Using RPBE as implemented in GPAW 26.7.0, we obtain the band gap and net spin moment per atom of 13 crystals that contain cadmium, shown in the table. The structures come from a prior relaxation with PBE. The mean atomic mass is fixed by the formula and needs no calculation.

```
crystal              band gap (eV)  net moment per atom (μB)  mean atomic mass (u)
Mn2CdHg (Heusler)              0.0                      0.00                 105.7
MnCdO2 (P4/mmm)                0.0                      1.24                  49.8
Mn2CdTe3 (P-3m1)               0.0                      0.00                 100.8
MnCdCu4Sn2S8 (Amm2)            0.0                      0.31                  57.2
CdCoO2 (P4/mmm)                0.0                      0.75                  50.8
Mn2Cd4Te3Se3 (Pm)              0.2                      0.83                  98.3
Cd3CoSe4 (Amm2)                0.3                      0.38                  89.0
Cd3CoSe2S2 (Amm2)              0.4                      0.38                  77.3
Cd3CoS4 (Amm2)                 0.5                      0.38                  65.6
Cr2CdSe4 (spinel)              0.5                      0.86                  76.0
Cr2CdS4 (spinel)               0.6                      0.86                  49.2
MnCdSe2 (I-42d)                1.3                      0.00                  81.3
MnCdTe2 (I-42d)                1.5                      0.00                 105.6
```

Knowing the net spin moment per atom of a crystal here says little about its band gap.